Computed Poisson's ratio, volume per atom and minimum optical phonon frequency for crystals of space group C2

We calculated the Poisson's ratio, volume per atom and minimum optical phonon frequency of 7 crystals of space group C2 with EAM as implemented in LAMMPS 22 Jul 2025, and the table that follows reports the values obtained.

```
crystal     Poisson's ratio  volume per atom (Å³)  min. optical phonon at Γ (cm⁻¹)
CoNiCu                0.308                 11.26                            130.0
Co3NiCu4              0.301                 11.41                            122.1
CoCu                  0.311                 11.43                            120.9
W3Mo5                 0.293                 15.77                            101.4
FeNi2Pd2Pt            0.365                 12.93                             84.0
CoNi3Pd2              0.352                 12.53                             83.8
Co4Ag                 0.369                 12.45                             61.0
```

Crystals with a higher minimum optical phonon frequency tend to have a lower Poisson's ratio, although the trend is not strict. Not all crystals follow the trend, as CoNiCu and W3Mo5 show. The minimum optical phonon frequency is higher for CoNiCu (130.0 cm⁻¹ versus 101.4 cm⁻¹), but the Poisson's ratio of CoNiCu, 0.308, is higher than that of W3Mo5, 0.293. Of all the crystals listed, Co4Ag shows the highest Poisson's ratio (0.369) and W3Mo5 the lowest (0.293).